For 10 point defects in crystals that contain magnesium we calculated the maximum gap near the Fermi level and change in volume per atom with PBEsol, using VASP, and the results are collected in the following table.

| crystal | crystal structure | defect | max. gap near the Fermi level (eV) | change in volume (%) |
|---|---|---|---|---|
| MgHgS2 | R3m | 7.14% N, +1.5% biaxial strain in the (0001) plane | 0.683 | -1.82 |
| Mg3Se2S | P-3m1 | 8.33% Al | 0.784 | -0.09 |
| MgZnO2 | R-3m | Cl-doped, −3% biaxial strain in the (0001) plane, cell of 28 atoms | 2.433 | 4.15 |
| MgZnSnO4 | Imma | Al-doped, cell of 28 atoms | 1.905 | -3.43 |
| MgMoO4 | P2/c | Ta-doped, cell of 24 atoms | 2.576 | 1.34 |
| Mg4Zn3O7 | R-3m | 16.7% In | 0.616 | 3.14 |
| Mg3ZnO4 | Cm | 12.5% F | 1.792 | 4.18 |
| MgZnMo2O8 | P2 | V-doped, cell of 24 atoms | 2.208 | -1.40 |
| MgAlInO4 | R3m | Na-doped, cell of 28 atoms | 2.487 | 2.24 |
| MgTe | wurtzite | P-doped, cell of 36 atoms | 2.353 | -1.73 |

Mg3ZnO4 with 12.5% F has the largest change in volume per atom here, 4.18 %, while Al-doped MgZnSnO4 has the smallest change in volume per atom, -3.43 %. The maximum gap near the Fermi level does not follow the change in volume per atom in any obvious direction for this set. Averaged over the 7 crystals that contain oxygen, the change in volume per atom is 1.46 %. For the rest it is -1.21 %.